The values below were calculated, not measured. They cover mean nearest-neighbour distance and net spin moment per atom for 10 films that contain zinc and were obtained with PBEsol in GPAW.

```
crystal           crystal structure                     film  mean nearest-neighbour distance (Å)  net moment per atom (μB)
MnZn(110)                 CsCl type                    6.2 Å                                2.543                      1.66
MnZnS2(11-20)                  P3m1                    5.8 Å                                2.289                      1.25
MnZnO2(11-20)                 P-6m2                    3.6 Å                                1.957                      1.23
MnZnSe2(10-10)                P-3m1                    9.8 Å                                2.604                      1.20
ZnCrTe2(11-20)                 R-3m                    3.9 Å                                2.586                      1.00
MnZnCdTe3(010)                 Imm2                    4.4 Å                                2.619                      0.83
MnZn2Au(110)                 P4/mmm                    5.9 Å                                2.632                      0.80
Ti6Zn2HgSn3(110)                  –   7 Å, Zn at the surface                                2.787                      0.27
Ti2ZnAl(110)                      –   9 Å, Al at the surface                                2.697                      0.12
HfTiZn(001)                       –  11 Å, Hf at the surface                                2.772                      0.10
```

- The net spin moment per atom ranged from 0.10 μB for HfTiZn(001) to 1.66 μB for MnZn(110).
- A tendency showed between mean nearest-neighbour distance and net spin moment per atom: as one rose, the other mostly fell.
- Against this tendency, MnZn(110) had a larger mean nearest-neighbour distance than MnZnO2(11-20) (2.543 Å and 1.957 Å) but a larger net spin moment per atom (1.66 μB and 1.23 μB).
- Of the crystals listed, 3 contain titanium. Their mean net spin moment per atom was 0.16 μB, that of the others 1.14 μB.